# Table of shear modulus and formation energy for crystals of space group Fmmm

This page collects shear modulus and formation energy for 9 crystals of space group Fmmm. All values come from PET-OMat-S calculations in UPET.

| crystal | shear modulus (GPa) | formation energy (eV/atom) |
|---|---|---|
| Co3NiAu2Sn2 | 59.1 | 0.0588 |
| Fe3Ni2 | 60.3 | 0.0049 |
| W6Mo | 138.5 | -0.0028 |
| Fe2Co3Ni3 | 89.5 | -0.0459 |
| CoNi3Au2Sn2 | 50.2 | -0.0534 |
| CrFeB | 150.8 | -0.3226 |
| Mn4Al8Co2CuAu | 68.3 | -0.3466 |
| Rb2Pt3Se4 | 5.3 | -0.6758 |
| Hf3Co4Ni2Si6 | 87.5 | -0.7466 |

The formation energy does not follow the shear modulus in any clear way here. For shear modulus, the values run between 5.3 GPa for Rb2Pt3Se4 and 150.8 GPa for CrFeB.